This table gathers the lattice parameter a and minimum optical phonon frequency of 12 crystals with the half-Heusler structure, all computed at the PET-OMat-S level with UPET.

```
crystal	a (Å)	min. optical phonon at Γ (cm⁻¹)
NiCuSi	5.43	219
TaNiSi	5.66	229
VMoSi	5.88	161
PtWSi	5.94	160
WMoSi	5.98	179
MnPtSn	6.21	159
MgCuSb	6.23	156
LiMgCd	6.52	119
MgAuSb	6.53	108
LuPtSb	6.53	127
MgAgSb	6.55	124
LuPtBi	6.66	113
```

Where the minimum optical phonon frequency is higher, the lattice parameter a is generally smaller. The trend fails for LuPtSb against LiMgCd: LuPtSb leads in minimum optical phonon frequency (127 cm⁻¹ against 119 cm⁻¹), but its lattice parameter a is larger (6.53 Å against 6.52 Å). In the series MgCuSb 156 cm⁻¹, MgAgSb 124 cm⁻¹, MgAuSb 108 cm⁻¹, only one element changes, moving down a group of the periodic table, and the minimum optical phonon frequency falls at every step.